The table below lists the effective electron mass, effective hole mass and formation energy of 7 crystals that contain mercury, all calculated with r2SCAN in the unnamed code.

```json
[
  {"crystal": "Cd5HgSe3S3", "structure": "P3m1", "electron mass (mₑ)": 0.086, "hole mass (mₑ)": 0.25, "formation energy (eV/atom)": -0.6960},
  {"crystal": "Mg2Cd2HgTe5", "structure": "R3m", "electron mass (mₑ)": 0.098, "hole mass (mₑ)": 0.23, "formation energy (eV/atom)": -0.6864},
  {"crystal": "Mg2Cd2HgTe5", "structure": "C2", "electron mass (mₑ)": 0.136, "hole mass (mₑ)": 0.29, "formation energy (eV/atom)": -0.6846},
  {"crystal": "MgHgH3F", "structure": "Amm2", "electron mass (mₑ)": 0.342, "hole mass (mₑ)": 0.72, "formation energy (eV/atom)": -0.5924},
  {"crystal": "MgZn2Hg2Te5", "structure": "I-4m2", "electron mass (mₑ)": 0.077, "hole mass (mₑ)": 0.19, "formation energy (eV/atom)": -0.4979},
  {"crystal": "ZnCd3Hg2Te6", "structure": "P3m1", "electron mass (mₑ)": 0.049, "hole mass (mₑ)": 0.13, "formation energy (eV/atom)": -0.4249},
  {"crystal": "CdHg2S3", "structure": "Imm2", "electron mass (mₑ)": 0.045, "hole mass (mₑ)": 0.12, "formation energy (eV/atom)": -0.4245}
]
```

Of the crystals in the table, CdHg2S3 has the highest formation energy, -0.4245 eV/atom, and Cd5HgSe3S3 the lowest, -0.6960 eV/atom. If we order the crystals by effective hole mass, the formation energy mostly falls along the list. A case that runs against it is MgHgH3F, whose effective hole mass of 0.72 mₑ exceeds the 0.25 mₑ of Cd5HgSe3S3, while its formation energy of -0.5924 eV/atom is higher than the value for Cd5HgSe3S3, -0.6960 eV/atom.